## Crystals of three elements: computed band gaps

For 10 crystals of three elements, the band gaps were computed with TASK in GPAW. The table shows them. Before these calculations, the structures were relaxed with PBE, a different method. The mean atomic mass column comes from the formula, not from the calculations.

| crystal | band gap (eV) | mean atomic mass (u) |
|---|---|---|
| YTaO4 (P2/c) | 5.1 | 55.6 |
| PbZrO3 (Amm2) | 4.2 | 69.3 |
| SnPbO3 (P4/mbm) | 2.6 | 74.8 |
| Zn3CdS4 (P3m1) | 3.0 | 54.6 |
| Cd5Hg3Te8 (Cm) | 0.9 | 136.5 |
| Zn3SO2 (Cmc2_1) | 2.7 | 43.4 |
| YAlO3 (P6_3/mmc) | 5.7 | 32.8 |
| Pb2SeS (R-3m) | 1.5 | 131.4 |
| ZrCoBi (half-Heusler) | 1.3 | 119.7 |
| SnSiO4 (Pmn2_1) | 3.4 | 35.1 |

The band gap is largest for YAlO3 (5.7 eV) and smallest for Cd5Hg3Te8 (0.9 eV). The mean atomic mass and the band gap mostly run opposite: where the mean atomic mass is higher, the band gap tends to be smaller. PbZrO3 and Zn3SO2 go against this. The mean atomic mass of PbZrO3 is higher (69.3 u against 43.4 u), but its band gap is larger (4.2 eV against 2.7 eV). Split the table by whether the crystals contain oxygen: the 6 that do average 4.0 eV in band gap, the others 1.7 eV. Close in mean atomic mass (55.6 u for YTaO4, 54.6 u for Zn3CdS4), the two differ clearly in band gap: 5.1 eV and 3.0 eV.